# Elastic constant C13 and density for a set of crystals of space group P-3m1

This entry covers 13 crystals of space group P-3m1. Their elastic constant C13 and density were calculated with PBE, using VASP 6.6.1.

```
crystal    C13 (GPa)  density (g/cm³)
NiPdBi2           78           11.206
KAgBr2            16            4.182
YIn2N3            80            7.337
Na2PtC2           14            4.683
NbAl2Ru3         151            8.662
Sr2MnSnO6         17            5.059
MgCd2Se2S         42            5.575
MgZn2N2           80            5.396
K2SnF6            15            3.461
BaMg2Sb2          20            4.315
Ca2NCl            13            2.747
LuYO3             98            7.840
BaMg2Bi2          18            5.732
```

NiPdBi2 has the highest density in the table, at 11.206 g/cm³. Ca2NCl has the lowest, at 2.747 g/cm³. Sorting by elastic constant C13 roughly sorts by density in the same direction. The match is not exact. Compare KAgBr2 with Na2PtC2. The elastic constant C13 of KAgBr2 is higher, at 16 GPa versus 14 GPa. Its density, at 4.182 g/cm³ versus 4.683 g/cm³, is lower all the same. Likewise, MgZn2N2 has a higher elastic constant C13 than BaMg2Bi2, at 80 GPa compared with 18 GPa. Its density of 5.396 g/cm³ is nevertheless lower than the 5.732 g/cm³ of BaMg2Bi2.